With PBEsol in the unnamed plane-wave code, the transverse speed of sound, mean nearest-neighbour distance and Young's modulus were calculated for 11 crystals of space group P-62m. The results are listed in the table.

```
crystal      transverse speed of sound (km/s)  mean nearest-neighbour distance (Å)  Young's modulus (GPa)
HfNb2Mo3N6                                4.5                               2.1832                    501
Hf2NbMo3N6                                4.4                               2.1852                    507
ThNa2F6                                   2.0                               2.2717                     60
Mo6As5P                                   3.7                               2.4917                    299
ScPdSi                                    3.4                               2.5881                    187
Zr6TeSe5                                  3.2                               2.7225                    189
Ca3Ag3AsP2                                2.9                               2.7375                    115
YAgGe                                     2.8                               2.7788                    144
ThAlRh                                    2.1                               2.7808                    123
HfAgSn                                    1.7                               2.7935                     92
Ca3Ag3SbAs2                               2.5                               2.8414                     99
```

- The mean nearest-neighbour distance ranges from 2.1832 Å for HfNb2Mo3N6 to 2.8414 Å for Ca3Ag3SbAs2.
- On the whole, the transverse speed of sound is lower in crystals whose mean nearest-neighbour distance is larger. The trend is not without exceptions.
- Against this tendency, the transverse speed of sound of Ca3Ag3AsP2 (2.9 km/s) is higher than that of ThNa2F6 (2.0 km/s), although Ca3Ag3AsP2 has a larger mean nearest-neighbour distance (2.7375 Å against 2.2717 Å).

Calculations of this kind do not show whether all of these crystals can be made. Some of them exist only on paper.